**Exercise: comparing density of states near the Fermi level, change in volume per atom and distance to the site's neighbours across point defects in crystals that contain indium**

The table below lists the density of states near the Fermi level, change in volume per atom and distance to the site's neighbours of 19 point defects in crystals that contain indium, all calculated with r2SCAN in the unnamed plane-wave code.

```
crystal      crystal structure                                                             defect  DOS within 0.4 eV of the Fermi level (states/eV per atom)  change in volume (%)  mean distance to neighbours (Å)
Sc9ZrIn2                P4/mmm                                                           5.56% Hf                                                        1.2                  -0.5                             3.17
Ti3In                 P6_3/mmc                                         Cd-doped, cell of 24 atoms                                                        1.2                  -0.2                             2.94
InPt7                    Fm-3m                                         Ge-doped, cell of 32 atoms                                                        1.0                  -0.7                             2.78
InCoCuSb                Pmn2_1                                                             25% As                                                        0.5                  -2.4                             2.49
Zr3HfIn6Au6              I-42m                                                           16.7% Sn                                                        0.5                   0.2                             3.09
Ti2InN                P6_3/mmc                                         Cd-doped, cell of 32 atoms                                                        0.5                   0.1                             3.03
InP                  rock salt                                                           6.25% Fe                                                        0.5                  -1.5                             2.32
In2Ni3Se2                 R-3m                                         Fe-doped, cell of 28 atoms                                                        0.4                   1.1                             2.33
Nb2InC                P6_3/mmc                                         Ti-doped, cell of 32 atoms                                                        0.4                  -0.4                             2.14
Ca3InO                   Pm-3m                                         Cd-doped, cell of 35 atoms                                                        0.4                  -0.4                             2.84
Zr2InN                P6_3/mmc                                                              25% P                                                        0.4                   5.4                             2.50
GaIn3GeTe5                Imm2                                          P-doped, cell of 30 atoms                                                        0.4                  -2.0                             2.70
In3Ag5                   P-3m1                                         Pb-doped, cell of 32 atoms                                                        0.3                   1.6                             3.04
Zr2InC                P6_3/mmc                                         Ge-doped, cell of 32 atoms                                                        0.3                  -1.2                             3.23
In2Ag9Sn                  P2/m                                         Li-doped, cell of 24 atoms                                                        0.3                  -0.5                             2.95
In2SbP                     R3m                                                             25% Cd                                                        0.2                  -1.9                             2.74
GaIn3As2N2               P-4m2                                                           12.5% Sn                                                        0.2                   1.9                             2.57
In2AsN                     R3m  O-doped, −2% biaxial strain in the (0001) plane, cell of 28 atoms                                                        0.2                  -0.1                             2.34
GaInSbAs                   R3m                                         Sn-doped, cell of 28 atoms                                                        0.1                  -0.3                             2.70
```

- Comparing the change in volume per atom and the density of states near the Fermi level column, we find no clear trend between them.
- Splitting the table helps: the 4 crystals that contain nitrogen average 1.8 % in change in volume per atom, while the others average -0.6 %.
- Of the crystals in the table, Zr2InN with 25% P has the largest change in volume per atom, 5.4 %, and InCoCuSb with 25% As the smallest, -2.4 %.